## Computed volume per atom and maximum atomic spin moment of crystals that contain sodium

The following table holds the volume per atom and maximum atomic spin moment of 10 crystals that contain sodium. All values come from calculations with PBE+U in VASP 6.6.1.

```
crystal             volume per atom (Å³)  max. spin moment of an atom (μB)
NaMnCuF6 (P4_2nm)                  13.16                              3.89
Na2Mn2TeO6 (C2/m)                  13.30                              4.60
NaVMnO5 (Pmn2_1)                   13.07                              2.91
Cs2NaCr3F12 (R-3m)                 16.97                              2.90
NaCrAg4O4 (Pmmn)                   15.12                              2.89
NaZrNiO4 (Imma)                    12.90                              1.41
KNa2Co2F7 (Fmmm)                   13.86                              2.76
NaZn3FeF9 (P-6c2)                  14.66                              3.79
RbNa2CrO3 (Pnma)                   16.20                              2.98
BaNa2Fe4F12 (Cm)                   14.24                              3.78
```

Comparing the maximum atomic spin moment with the volume per atom, we see no consistent pattern. Close values of the maximum atomic spin moment (2.91 μB for NaVMnO5, 2.90 μB for Cs2NaCr3F12) do not bring close values of the volume per atom, which are 13.07 Å³ and 16.97 Å³. The maximum atomic spin moment is largest for Na2Mn2TeO6, at 4.60 μB, and smallest for NaZrNiO4, at 1.41 μB. Averaging over the 3 crystals that contain manganese, we obtain a maximum atomic spin moment of 3.80 μB. The remaining crystals average 2.93 μB.